## Point defects in crystals that contain nickel: maximum shift of a host atom and defect formation energy

Calculated values of the maximum shift of a host atom and defect formation energy follow for 12 point defects in crystals that contain nickel. The method is PET-OMat-S, and the program is UPET 0.3.1.

| crystal | crystal structure | defect | max. shift of a host atom (Å) | defect formation energy (eV) |
|---|---|---|---|---|
| Zr2Ni | I4/mcm | H interstitial, cell of 25 atoms | 0.1 | −0.47 |
| NiTe2 | CdI2 type | Ni interstitial, cell of 28 atoms | 0.0 | −0.01 |
| VNi3 | I4/mmm | Ni-on-V antisite, cell of 36 atoms | 0.0 | 0.02 |
| NiPdSi2 | P2_1/m | Pd interstitial, cell of 33 atoms | 2.4 | 0.12 |
| NiSbTe4 | P2/m | H interstitial, cell of 25 atoms | 0.5 | 0.58 |
| Ni3Sn | P6_3/mmc | Ni-on-Sn antisite, cell of 24 atoms | 0.1 | 0.74 |
| Al4NiPt3 | R3 | H interstitial, cell of 33 atoms | 0.2 | 0.78 |
| FeNiPt2 | P4/mmm | Fe vacancy, cell of 31 atoms | 0.0 | 1.33 |
| Al5Ni2 | C2/m | Al-on-Ni antisite, cell of 28 atoms | 0.2 | 2.17 |
| NiAs | NiAs type | As-on-Ni antisite, cell of 32 atoms | 0.1 | 2.59 |
| V6Ni16Si7 | Fm-3m | Ni-on-Si antisite (site 2 of 2), cell of 29 atoms | 0.0 | 2.87 |
| LuNiSb | half-Heusler | Sb vacancy, cell of 23 atoms | 0.1 | 4.49 |

The highest defect formation energy belongs to the Sb vacancy in LuNiSb (4.49 eV), the lowest defect formation energy to the H interstitial in Zr2Ni (−0.47 eV). In this table, the maximum shift of a host atom and the defect formation energy show no clear relation.